The table below lists the ionisation energy, band gap and electron affinity of 13 films that contain indium, calculated with rVV10 in VASP 6.6.1. For the structure relaxation, PBEsol was used, which is not the method behind the values shown here.

| crystal | crystal structure | film | ionisation energy (eV) | band gap (eV) | electron affinity (eV) |
|---|---|---|---|---|---|
| AlGaInN3(001) | P2_1 | 14.7 Å | 6.286 | 1.55 | 4.7 |
| RbIn3Au2Te6(101) | – | 8 Å, Au at the surface | 5.269 | 1.14 | 4.1 |
| InCuSe2(110) | I-42d | 8.2 Å | 5.119 | 0.60 | 4.5 |
| In2CS(11-20) | P3m1 | 7.6 Å | 5.100 | 0.44 | 4.7 |
| In3Sb2P(10-10) | – | 12 Å, P at the surface | 4.986 | 0.31 | 4.7 |
| In2SbP(11-20) | – | 9 Å, Sb at the surface | 4.921 | 0.83 | 4.1 |
| In3Sb2As(10-10) | – | 12 Å, As at the surface | 4.852 | 0.43 | 4.4 |
| RbK2In3Te6(101) | – | 8 Å, K at the surface | 4.837 | 1.32 | 3.5 |
| RbInTe2(101) | – | 8 Å, Rb at the surface | 4.676 | 1.31 | 3.4 |
| InSb(10-10) | – | 12 Å, Sb at the surface | 4.609 | 0.49 | 4.1 |
| Cs2RbIn3Te6(101) | – | 8 Å, Cs at the surface | 4.473 | 1.27 | 3.2 |
| In3BiSb2(10-10) | – | 12 Å, Bi at the surface | 4.195 | 0.29 | 3.9 |
| YAlInN3(11-20) | P3m1 | 9.7 Å | 3.972 | 0.47 | 3.5 |

Compare In3Sb2As(10-10) and RbK2In3Te6(101). Their ionisation energy is almost equal, at 4.852 eV and 4.837 eV, while the electron affinity is 4.4 eV for In3Sb2As(10-10) and 3.5 eV for RbK2In3Te6(101). If you compare the ionisation energy and the electron affinity column, you will see that a higher ionisation energy mostly goes with a larger electron affinity. RbIn3Au2Te6(101) and In3Sb2P(10-10) go against this tendency. The ionisation energy is 5.269 eV for RbIn3Au2Te6(101) and 4.986 eV for In3Sb2P(10-10), so it is higher for RbIn3Au2Te6(101), but the electron affinity of RbIn3Au2Te6(101) is smaller: 4.1 eV compared with 4.7 eV. The 4 crystals that contain tellurium have a mean electron affinity of 3.5 eV, the others one of 4.3 eV.